# Computed gap between filled and empty levels and change in volume per atom for sulfur-doped crystals that contain bismuth

The table below lists the gap between filled and empty levels and change in volume per atom of 6 sulfur-doped crystals that contain bismuth, all calculated with r2SCAN in VASP.

```
crystal   crystal structure                     defect  gap between filled and empty levels (eV)  change in volume (%)
Li3Bi                 Fm-3m  S-doped, cell of 32 atoms                                       0.0                -2.075
K3Bi               P6_3/mmc  S-doped, cell of 24 atoms                                       0.0                -1.421
YBi2ClO4             P4/mmm  S-doped, cell of 32 atoms                                       0.0                -0.675
CuBiSeO              P4/nmm  S-doped, cell of 32 atoms                                       0.6                -0.864
SrBi2O6               P-31m  S-doped, cell of 27 atoms                                       1.1                 3.235
Si3Bi2O9             P6_3/m  S-doped, cell of 28 atoms                                       3.9                 5.865
```

In most cases, a crystal with a larger change in volume per atom also showed a larger gap between filled and empty levels. Against this tendency, the gap between filled and empty levels of S-doped YBi2ClO4 (0.0 eV) was smaller than that of S-doped CuBiSeO (0.6 eV), even though S-doped YBi2ClO4 had the larger change in volume per atom (-0.675 % against -0.864 %).